Maximum atomic spin moment, volume per atom and formation energy of crystals of space group P4/mmm

For 14 crystals of space group P4/mmm, maximum atomic spin moment, volume per atom and formation energy were calculated with PBEsol, using the unnamed plane-wave code. The results are tabulated below.

| crystal | max. spin moment of an atom (μB) | volume per atom (Å³) | formation energy (eV/atom) |
|---|---|---|---|
| TaRu2Ge | 0.0 | 14.531 | -0.30 |
| Ru2Ge3SnO9 | 0.9 | 11.945 | -0.78 |
| Al2Co9Ge | 1.3 | 10.964 | -0.15 |
| HfCoPt6 | 2.2 | 15.000 | -0.55 |
| MnFeCo6 | 2.4 | 10.256 | 0.05 |
| Fe2CoRu | 2.6 | 11.737 | 0.12 |
| FeCo2Ni | 2.6 | 10.587 | -0.02 |
| Fe7Co4Ni3 | 2.7 | 11.004 | 0.03 |
| TiMnCo4Sn2 | 3.3 | 13.225 | -0.26 |
| HfFePd6 | 3.4 | 14.789 | -0.48 |
| RbFeBr4 | 3.5 | 34.021 | -0.93 |
| Mn5Ni4Pt | 3.5 | 12.336 | 0.00 |
| Mn2NiPd | 3.6 | 13.096 | 0.00 |
| Gd4BiSbN4 | 6.7 | 20.516 | -0.93 |

As a rule, the volume per atom is smaller in crystals whose formation energy is higher. TaRu2Ge and Ru2Ge3SnO9 break the pattern. Formation energy: -0.30 eV/atom for TaRu2Ge, -0.78 eV/atom for Ru2Ge3SnO9. Volume per atom: 14.531 Å³ for TaRu2Ge, 11.945 Å³ for Ru2Ge3SnO9, so the volume per atom of TaRu2Ge is larger. Averaged over the 4 crystals that contain nickel, formation energy is 0.00 eV/atom. Over the remaining crystals it is -0.42 eV/atom.